Calculated Fermi velocity and mean nearest-neighbour distance of crystals that contain yttrium

The table below lists the Fermi velocity and mean nearest-neighbour distance of 8 crystals that contain yttrium, all calculated with PBEsol in GPAW.

| crystal | structure | mean Fermi velocity (×10⁵ m/s) | mean nearest-neighbour distance (Å) |
|---|---|---|---|
| YIn3 | Cu3Au type | 7.184 | 3.220 |
| LuYAuOs | F-43m | 6.741 | 2.957 |
| YAu | CsCl type | 6.096 | 3.076 |
| YS | zinc blende | 5.494 | 2.616 |
| LuYCu2 | Heusler | 5.338 | 2.931 |
| YSe | zinc blende | 5.317 | 2.730 |
| Y2CoAg | P4/mmm | 4.158 | 2.930 |
| YO | zinc blende | 3.960 | 2.257 |

YIn3 stands out with the highest Fermi velocity in the table (7.184 ×10⁵ m/s), and YO has the lowest Fermi velocity (3.960 ×10⁵ m/s). Sorting the table by mean nearest-neighbour distance shows that the Fermi velocity mostly increases along with it, in the sense that a larger mean nearest-neighbour distance tends to go with a higher Fermi velocity. An exception to this trend shows up with Y2CoAg and YS. Although Y2CoAg has the larger mean nearest-neighbour distance of the two (2.930 Å against 2.616 Å), its Fermi velocity is lower, at 4.158 ×10⁵ m/s against 5.494 ×10⁵ m/s. The mean nearest-neighbour distance hardly separates LuYAuOs from Y2CoAg (2.957 Å against 2.930 Å), while the Fermi velocity does, at 6.741 ×10⁵ m/s and 4.158 ×10⁵ m/s. Replacing one element by heavier members of its group gives YO 3.960 ×10⁵ m/s, YS 5.494 ×10⁵ m/s, YSe 5.317 ×10⁵ m/s, with the Fermi velocity moving up and down rather than one way.